# Young's modulus, elastic constant C33, elastic constant C44 and minimum optical phonon frequency of crystals of space group P6_3/mmc: calculated values

Using UPET 0.3.1 at the PET-MAD-S 1.6 level, the Young's modulus, elastic constant C33, elastic constant C44 and minimum optical phonon frequency were worked out for 7 crystals of space group P6_3/mmc, as the table shows.

```
crystal	Young's modulus (GPa)	C33 (GPa)	C44 (GPa)	min. optical phonon at Γ (cm⁻¹)
ScInO3	167.70	254	66	72
Li2MgGa	36.52	62	6	58
Zr4SiC3	263.49	250	131	51
InCuO2	101.02	332	18	36
LaAl3C3	269.35	299	117	-95
GaHgO2	103.69	324	8	-135
GaInS3	77.30	142	40	-143
```

Broadly, the crystals with the higher elastic constants C44 were also those with the higher Young's moduli. A counterexample came from GaInS3 and GaHgO2: with 40 GPa the elastic constant C44 of GaInS3 was higher than the 8 GPa of GaHgO2, but its Young's modulus of 77.30 GPa was lower than 103.69 GPa. Among these crystals, Zr4SiC3 had the highest elastic constant C44, at 131 GPa, and Li2MgGa the lowest, at 6 GPa. In the table of phonon frequencies, a negative value stood for an imaginary frequency, which meant that the structure was not stable in this form.